For 15 crystals of space group Cmmm I computed the band gap and effective electron mass with PBE in SIESTA. The table gives the results.

| crystal | band gap (eV) | electron mass (mₑ) |
|---|---|---|
| Zn2SeO | 0.30 | 0.105 |
| YScInN3 | 0.57 | 0.115 |
| W2TeO9 | 0.52 | 0.244 |
| NbTlO4 | 0.95 | 0.277 |
| Li2YTe2F | 0.49 | 0.315 |
| ZrSnO4 | 1.69 | 0.324 |
| Na2YTe2F | 0.87 | 0.334 |
| K2YTe2F | 0.90 | 0.340 |
| Zr2SiGeO8 | 1.03 | 0.396 |
| SrLi2TaNbO7 | 1.74 | 0.425 |
| BaSr2Zr3O9 | 3.14 | 0.499 |
| NbGaO4 | 1.46 | 0.558 |
| BaZr2PbO6 | 3.20 | 0.604 |
| ScNbO4 | 1.96 | 0.859 |
| YNbO4 | 2.12 | 0.870 |

The largest effective electron mass I found is that of YNbO4 (0.870 mₑ). The smallest effective electron mass is that of Zn2SeO (0.105 mₑ). In general, where the band gap is larger, the effective electron mass tends to be larger too. This does not hold for YScInN3 and Li2YTe2F. With 0.57 eV against 0.49 eV, YScInN3 has the larger band gap, yet its effective electron mass is smaller: 0.115 mₑ against 0.315 mₑ. I also see the tendency broken for NbTlO4 against Na2YTe2F. With 0.95 eV, NbTlO4 has a larger band gap than Na2YTe2F (0.87 eV), while its effective electron mass (0.277 mₑ) is smaller than that of Na2YTe2F (0.334 mₑ). The mean effective electron mass is 0.598 mₑ for the 5 crystals that contain niobium and 0.328 mₑ for the remaining ones.